This screening covered 13 crystals that contain chromium. Their volume per atom and net spin moment per atom were computed with PBE+U in VASP 6.6.1 and are collected in the table.

| crystal | structure | volume per atom (Å³) | net moment per atom (μB) |
|---|---|---|---|
| Nb2CrCu2O8 | C2/c | 11.44 | 0.31 |
| Cr2Tl2As2O7 | P1 | 20.54 | 0.46 |
| Rb2CrO3 | Cmce | 20.08 | 0.00 |
| CsCrMo2O8 | P-3m1 | 19.80 | 0.25 |
| LiCrTl2F6 | Fm-3m | 14.70 | 0.30 |
| Na3Cr2Co2O8 | Pmmn | 10.87 | 0.00 |
| Y2MgCrO6 | P2_1/c | 11.29 | 0.20 |
| Mn2ZnCr2O8 | Cmce | 11.55 | 0.92 |
| SrLa2Cr2O7 | I4/mmm | 13.19 | 0.00 |
| YCr3Fe4O12 | C2/m | 10.65 | 0.15 |
| RbK2CrO3 | C2/m | 19.83 | 0.00 |
| Cr3Co2O8 | P6_3mc | 10.32 | 0.31 |
| Cr2Pb3O6 | R-3c | 14.85 | 0.00 |

Across the table, the net spin moment per atom does not follow the volume per atom in any obvious way. Compare Nb2CrCu2O8 (volume per atom 11.44 Å³, net spin moment per atom 0.31 μB) with Mn2ZnCr2O8 (volume per atom 11.55 Å³, net spin moment per atom 0.92 μB). The volume per atom nearly agrees, while the net spin moment per atom does not.